Crystals that contain germanium: calculated minimum direct gaps

For 12 crystals that contain germanium, the minimum direct gaps were calculated with HSE06+D3(BJ) in VASP. The results are given in the following table. The geometries were taken from an earlier relaxation with PBEsol. The mean atomic mass listed in the table is obtained from the formula and not from the calculations.

| crystal | structure | mean atomic mass (u) | minimum direct gap (eV) |
|---|---|---|---|
| GeO2 | Pbcn | 34.9 | 3.773 |
| Ge3N4 | P6_3/m | 39.1 | 3.515 |
| GeO2 | rutile | 34.9 | 3.535 |
| CaGeCS | Pmm2 | 39.2 | 1.551 |
| GeSnN2 | Ima2 | 54.8 | 2.054 |
| Si3GeO8 | P3 | 23.7 | 6.674 |
| GePbC2 | P-4m2 | 76.0 | 1.285 |
| Mg2Ge | antifluorite | 40.4 | 1.769 |
| GeO2 | P3_221 | 34.9 | 5.393 |
| K2GeSnCl6 | P4/mmm | 48.2 | 0.462 |
| CaGaGeH | P3m1 | 45.9 | 1.597 |
| NaAlGe | half-Heusler | 40.9 | 0.837 |

The minimum direct gap ranges from 0.462 eV for K2GeSnCl6 to 6.674 eV for Si3GeO8. As a rule, though not without exceptions, the crystals with the larger minimum direct gap are those with the lower mean atomic mass. The tendency is not followed by GeSnN2 and CaGeCS. Here GeSnN2 has the larger minimum direct gap, 2.054 eV compared with 1.551 eV, while its mean atomic mass of 54.8 u is higher than the value of 39.2 u for CaGeCS.